Calculations with PBE, carried out in GPAW 26.7.0, give the density, mean nearest-neighbour distance and formation energy of the 18 crystals of three elements listed below. Unlike the other columns, the mean atomic mass is not calculated but follows directly from the formula.

```
crystal           density (g/cm³)  mean nearest-neighbour distance (Å)  formation energy (eV/atom)  mean atomic mass (u)
HgPbTe2 (R-3m)               8.63                               3.1423                       −0.19                 165.7
Cd5Te4Se (C2/m)              6.93                               2.9365                       −0.31                 115.1
AlIn2Bi3 (P3m1)              6.51                               2.8671                        0.02                 147.3
Hf2ZnPt (P4mm)              13.93                               2.8052                       −0.57                 154.4
AgPdSn2 (P-3m1)              8.47                               2.7826                       −0.24                 112.9
TiTaGe2 (P4mm)               9.26                               2.6651                       −0.30                  93.5
Nb6GaPb (Pm-3)               9.46                               2.6382                       −0.03                 104.3
PdPtSi2 (Pmc2_1)             9.72                               2.4513                       −0.58                  89.4
NbMoS3 (P2_1/m)              5.46                               2.4280                       −0.94                  57.0
Ba2MgF6 (P-3m1)              4.42                               2.3691                       −3.59                  45.9
Cu2SnS3 (Cm)                 4.54                               2.3332                       −0.29                  57.0
ZnCdO2 (R-3m)                7.42                               2.2340                       −1.10                  52.4
InAlN2 (R-3m)                6.59                               2.1580                       −0.28                  42.5
B2SbAs (P-4m2)               5.65                               2.1572                        0.23                  54.6
YAl2N3 (Cm)                  3.98                               1.9596                       −1.25                  30.8
Ga3AlN4 (P3m1)               5.14                               1.9568                       −0.63                  36.5
B4As3N (Pmm2)                4.97                               1.8380                        0.07                  35.3
ZrCoH3 (Cmcm)                6.43                               1.7502                       −0.41                  30.6
```

At one end of the range lies HgPbTe2, with a mean nearest-neighbour distance of 3.1423 Å. At the other lies ZrCoH3, with 1.7502 Å. Where the mean nearest-neighbour distance is larger, the mean atomic mass is mostly higher too. For Cd5Te4Se and Hf2ZnPt the tendency does not hold. With 2.9365 Å, the mean nearest-neighbour distance of Cd5Te4Se is larger than the 2.8052 Å of Hf2ZnPt, yet its mean atomic mass, 115.1 u, is lower than 154.4 u. Further, the mean atomic mass of Ba2MgF6 (45.9 u) is lower than that of B2SbAs (54.6 u), even though Ba2MgF6 has the larger mean nearest-neighbour distance of the two, with 2.3691 Å against 2.1572 Å.